### Point defects in crystals that contain magnesium: change in volume per atom and distance to the site's neighbours

Below are calculated change in volume per atom and distance to the site's neighbours for 9 point defects in crystals that contain magnesium. Method: SevenNet-l3i5+D3(BJ), program: SevenNet 0.13.0.

```
crystal    crystal structure                                                                 defect  change in volume (%)  mean distance to neighbours (Å)
La2MgGeO6                R-3                                             Si-doped, cell of 40 atoms                  -1.5                            1.818
MgZnO2                  P3m1                                             Cu-doped, cell of 48 atoms                  -0.2                            2.003
MgGeO3                  C2/m                                                               16.7% In                   3.3                            2.047
MgCdSn2O6                 R3                                                                16.7% N                   2.0                            2.187
Mg2TiSiO6                 R3                                             Bi-doped, cell of 40 atoms                   5.9                            2.223
MgZnSe2                   Cm  Al-doped, +0.8% biaxial strain in the (10-10) plane, cell of 32 atoms                   0.1                            2.445
MgCdSe2               P6_3mc                                                               6.25% Br                   1.0                            2.808
BaMg2Bi2               P-3m1                                             Sn-doped, cell of 30 atoms                  -0.1                            2.889
MgTe             zinc blende                                                                3.7% Sb                   0.7                            2.979
```

I don't see any clear relation between distance to the site's neighbours and change in volume per atom in this table.